Calculated lattice parameter a and formation energy of crystals of space group I4/mcm that contain ruthenium

The table below lists the lattice parameter a and formation energy of 8 crystals of space group I4/mcm that contain ruthenium, calculated with SevenNet-l3i5 in SevenNet. The column for mean atomic mass is derived from the chemical formulae rather than from the calculations.

```json
[
  {"crystal": "InRuSn4", "a (Å)": 7.06, "mean atomic mass (u)": 115.1, "formation energy (eV/atom)": -0.053},
  {"crystal": "MgRuSn4", "a (Å)": 6.87, "mean atomic mass (u)": 100.0, "formation energy (eV/atom)": -0.203},
  {"crystal": "LiRuSn4", "a (Å)": 6.70, "mean atomic mass (u)": 97.1, "formation energy (eV/atom)": -0.253},
  {"crystal": "TiRu2", "a (Å)": 5.79, "mean atomic mass (u)": 83.3, "formation energy (eV/atom)": -0.035},
  {"crystal": "RuPbO3", "a (Å)": 5.63, "mean atomic mass (u)": 71.3, "formation energy (eV/atom)": -0.921},
  {"crystal": "SrRuO3", "a (Å)": 5.57, "mean atomic mass (u)": 47.3, "formation energy (eV/atom)": -1.758},
  {"crystal": "Al5Ru", "a (Å)": 6.37, "mean atomic mass (u)": 39.3, "formation energy (eV/atom)": -0.409},
  {"crystal": "CaRuO3", "a (Å)": 5.44, "mean atomic mass (u)": 37.8, "formation energy (eV/atom)": -1.759}
]
```

Crystals with a larger lattice parameter a tend to have a higher mean atomic mass as well, although the trend is not without exceptions. An exception is Al5Ru. Its lattice parameter a (6.37 Å) is larger than that of RuPbO3 (5.63 Å), yet its mean atomic mass, 39.3 u, is lower than the 71.3 u of RuPbO3. The 3 crystals that contain tin have a mean lattice parameter a of 6.88 Å, compared with 5.76 Å for the remaining ones.